The table below lists the lattice parameter a and longitudinal speed of sound of 9 crystals of space group Fm-3m that contain oxygen, calculated with MACE-MPA-0 in MACE.

| crystal | a (Å) | longitudinal speed of sound (km/s) |
|---|---|---|
| SrCaTi2O6 | 7.83 | 8.50 |
| CaLaAl2O6 | 7.58 | 7.44 |
| Sr2TiRuO6 | 7.94 | 6.73 |
| CsLiTa2O6 | 8.12 | 6.61 |
| Ba2TiTaO6 | 8.19 | 6.10 |
| Ba2HfNbO6 | 8.37 | 5.98 |
| SrNb2PbO6 | 8.21 | 5.96 |
| NaTa2BiO6 | 8.06 | 5.74 |
| Ba2ScBiO6 | 8.49 | 5.63 |

The lattice parameter a was largest for Ba2ScBiO6 (8.49 Å) and smallest for CaLaAl2O6 (7.58 Å). As a rule, where the longitudinal speed of sound was higher, the lattice parameter a was smaller.

Against the tendency, Ba2TiTaO6 shows a higher longitudinal speed of sound than NaTa2BiO6 (6.10 km/s vs. 5.74 km/s), while its lattice parameter a is larger (8.19 Å vs. 8.06 Å). The 3 crystals that contain barium had a mean lattice parameter a of 8.35 Å, the others one of 7.96 Å.